**Reading a table of defect formation energy and gap between filled and empty levels for sulfur vacancies in crystals that contain sulfur**

Each row of the table is one of 14 sulfur vacancies in crystals that contain sulfur, and the columns give the defect formation energy and gap between filled and empty levels. These values were obtained by calculation with rev-vdW-DF2 in VASP.

| crystal | crystal structure | defect | defect formation energy (eV) | gap between filled and empty levels (eV) |
|---|---|---|---|---|
| Mo4Se5S3 | P3m1 | S vacancy (site 3 of 3), cell of 35 atoms | 3.4 | 0.00 |
| PdSeS | P2_1/c | S vacancy, cell of 23 atoms | 2.1 | 0.00 |
| MoTeS | P-3m1 | S vacancy, +3% biaxial strain in the (0001) plane, cell of 23 atoms | 3.6 | 0.00 |
| Ga2NiS4 | C2/m | S vacancy (4-fold site), cell of 27 atoms | 1.6 | 0.00 |
| WMo3Se4S4 | Pm | S vacancy (site 4 of 4), cell of 23 atoms | 3.4 | 0.00 |
| SbS | P-3m1 | S vacancy (site 3 of 3), cell of 35 atoms | 1.6 | 0.00 |
| MoSeS | P-6m2 | S vacancy, cell of 23 atoms | 3.5 | 0.07 |
| GeSb2S4 | R3m | S vacancy (site 2 of 4), cell of 27 atoms | 1.5 | 0.34 |
| PtSnSe2S2 | P3m1 | S vacancy (next to 3 Sn), cell of 23 atoms | 1.5 | 0.38 |
| PtSnS4 | P-3m1 | S vacancy (next to 3 Pt), cell of 23 atoms | 2.3 | 0.39 |
| Ga3InS4 | P3m1 | S vacancy (site 4 of 4), cell of 31 atoms | 3.1 | 0.42 |
| ZrSnSeS3 | P3m1 | S vacancy (site 2 of 3), cell of 23 atoms | 1.6 | 0.46 |
| Ga4SeS3 | P3m1 | S vacancy (site 2 of 3), −0.8% biaxial strain in the (0001) plane, cell of 31 atoms | 3.0 | 0.48 |
| Hg2SO4 | P2/c | S vacancy, cell of 27 atoms | 8.0 | 0.52 |

Plotting defect formation energy against gap between filled and empty levels for these crystals would give no clear trend. All defects are taken as neutral. Their energies refer to atoms exchanged with the pure elements.